Calculated with r2SCAN in VASP: formation energy and mean nearest-neighbour distance of 11 crystals that contain silver.

| crystal | formation energy (eV/atom) | mean nearest-neighbour distance (Å) |
|---|---|---|
| AgBiO3 (R-3) | −0.690 | 2.17 |
| AlAgPt2F12 (P-1) | −2.052 | 1.90 |
| InAg (Fd-3m) | 0.096 | 3.01 |
| HfCuAgHgS4 (I-4) | −0.738 | 2.38 |
| AgAsS (Pnma) | −0.131 | 2.32 |
| In7Cu2Ag2Au (P2) | −0.016 | 2.80 |
| CsAgF3 (I4/mcm) | −2.101 | 2.32 |
| In3AgSb2Se2 (P-4m2) | −0.352 | 2.72 |
| NiAgPt2Si4 (Pm) | −0.324 | 2.39 |
| Al2CuAgTe4 (P1) | −0.376 | 2.59 |
| AgW2 (Fmmm) | 0.468 | 2.71 |

Formation energy and mean nearest-neighbour distance tend to rise together. A higher formation energy usually comes with a larger mean nearest-neighbour distance. The tendency does not always hold. For AgAsS, the formation energy is higher than for Al2CuAgTe4 (−0.131 eV/atom against −0.376 eV/atom), and still its mean nearest-neighbour distance is smaller (2.32 Å against 2.59 Å).